## Table of Fermi velocity and density of states near the Fermi level for crystals that contain platinum

Listed below are 17 crystals that contain platinum with their Fermi velocity and density of states near the Fermi level, calculated in VASP 6.6.1 at the PBEsol level. Before these calculations, all structures had been relaxed with PBE.

```
crystal	structure	mean Fermi velocity (×10⁵ m/s)	DOS within 0.2 eV of the Fermi level (states/eV per atom)
BaPtO2	R-3m	1.266	1.88
Ni2PdPt	Pmmm	2.446	1.56
MgPtO2	R-3m	2.631	0.91
Pd2Pt	I4/mmm	2.878	2.10
Fe3Pt	Cu3Au type	2.917	1.09
Fe2NiPt	P2/m	3.072	0.90
VNiPt	Imm2	3.468	0.84
HgPtO2	R-3m	3.599	0.86
MnPt3	Cu3Au type	4.048	0.83
PtW	P4/mmm	4.536	0.74
PtTeSe	P3m1	4.909	0.34
PdPtSbI	P3m1	5.220	0.41
PdPtSi	half-Heusler	6.195	0.48
AuPtSn2	P-3m1	7.269	0.47
PtTe	R-3m	7.758	0.47
NiPtGe	I-4m2	8.164	0.33
Pt2Si	I4/mmm	10.409	0.25
```

In most cases, a higher Fermi velocity goes with a lower density of states near the Fermi level. Compared with PtTeSe, AuPtSn2 has a higher Fermi velocity (7.269 ×10⁵ m/s against 4.909 ×10⁵ m/s) but a density of states near the Fermi level that is higher (0.47 states/eV per atom against 0.34 states/eV per atom). This pair runs against the tendency. Of all entries, Pd2Pt has the highest density of states near the Fermi level (2.10 states/eV per atom) and Pt2Si the lowest density of states near the Fermi level (0.25 states/eV per atom).